Calculations with r2SCAN in the unnamed code gave the electronic permittivity, band gap and birefringence of the 11 crystals that contain sodium listed here.

```
crystal	electronic relative permittivity	band gap (eV)	birefringence, extraordinary less ordinary index
Na3SbS4 (I-43m)	4.366	2.43	0.00
K2NaSbS4 (I-42m)	3.868	2.66	0.02
NaPN2 (I-42d)	3.782	5.30	-0.02
Na2AlGaS4 (I-4)	4.019	3.80	0.00
Na2WO4 (spinel)	2.733	5.71	0.00
PaNa3F8 (I4/mmm)	2.192	4.94	-0.01
NaNbO3 (R3c)	4.773	3.33	-0.08
NaNbO3 (R3m)	4.738	2.85	-0.09
BaNa2SiS4 (I-42m)	3.953	3.35	0.06
KNaNb2O6 (R3m)	4.827	2.77	-0.09
NaMgF3 (cubic perovskite)	1.873	7.07	0.00
```

Crystals with a higher electronic permittivity mostly had a smaller band gap. One exception was NaNbO3 (R3c): its electronic permittivity was higher than that of K2NaSbS4 (4.773 against 3.868), yet its band gap was larger (3.33 eV against 2.66 eV). The comparison of KNaNb2O6 with Na3SbS4 gave another exception. KNaNb2O6 had the higher electronic permittivity, at 4.827 against 4.366, and yet its band gap was larger, at 2.77 eV against 2.43 eV. The calculated band gap was largest for NaMgF3 (7.07 eV) and smallest for Na3SbS4 (2.43 eV). Of the entries, 4 contain sulfur. Their mean band gap was 3.06 eV, compared with 4.57 eV for the others.